For 14 films with (010) faces, the density of states near the Fermi level and work function were obtained from PBEsol calculations carried out in GPAW 26.7.0, and the results are compiled below. Structural relaxation was performed separately, using PBE, before the properties were computed.

<table>
<tr><th>crystal</th><th>crystal structure</th><th>film</th><th>DOS within 0.2 eV of the Fermi level (states/eV per atom)</th><th>work function (eV)</th></tr>
<tr><td>PtIrGe2(010)</td><td>Pmc2_1</td><td>18.8 Å</td><td>0.200</td><td>4.91</td></tr>
<tr><td>Y2GaSn2As(010)</td><td>Amm2</td><td>8.8 Å</td><td>0.451</td><td>3.81</td></tr>
<tr><td>Zr3TiN2(010)</td><td>Amm2</td><td>7.7 Å</td><td>0.907</td><td>3.40</td></tr>
<tr><td>TiAl2(010)</td><td>Cmmm</td><td>18.2 Å</td><td>0.461</td><td>4.28</td></tr>
<tr><td>Ti5Al2Si8(010)</td><td>–</td><td>10 Å, Al at the surface</td><td>0.615</td><td>4.48</td></tr>
<tr><td>TiW(010)</td><td>Cmmm</td><td>13.7 Å</td><td>1.490</td><td>4.66</td></tr>
<tr><td>In2Ir(010)</td><td>Fddd</td><td>10.0 Å</td><td>0.590</td><td>4.36</td></tr>
<tr><td>ZnAuGe2(010)</td><td>Pmn2_1</td><td>13.0 Å</td><td>0.331</td><td>4.37</td></tr>
<tr><td>Hg(010)</td><td>bcc</td><td>11.3 Å</td><td>0.202</td><td>4.24</td></tr>
<tr><td>VMoH(010)</td><td>Cm</td><td>7.9 Å</td><td>0.638</td><td>4.07</td></tr>
<tr><td>Hf3O8(010)</td><td>Cmmm</td><td>5.6 Å</td><td>1.058</td><td>6.64</td></tr>
<tr><td>YNi(010)</td><td>Pnma</td><td>10.3 Å</td><td>0.722</td><td>3.38</td></tr>
<tr><td>CuAuSn2(010)</td><td>–</td><td>11 Å, Sn at the surface</td><td>0.536</td><td>4.50</td></tr>
<tr><td>ZrTiSi2(010)</td><td>–</td><td>8 Å, Zr at the surface</td><td>0.644</td><td>3.37</td></tr>
</table>

Among the crystals listed, TiW(010) exhibits the highest density of states near the Fermi level, at 1.490 states/eV per atom, while PtIrGe2(010) exhibits the lowest, at 0.200 states/eV per atom. Within this table, the work function shows no systematic dependence on the density of states near the Fermi level.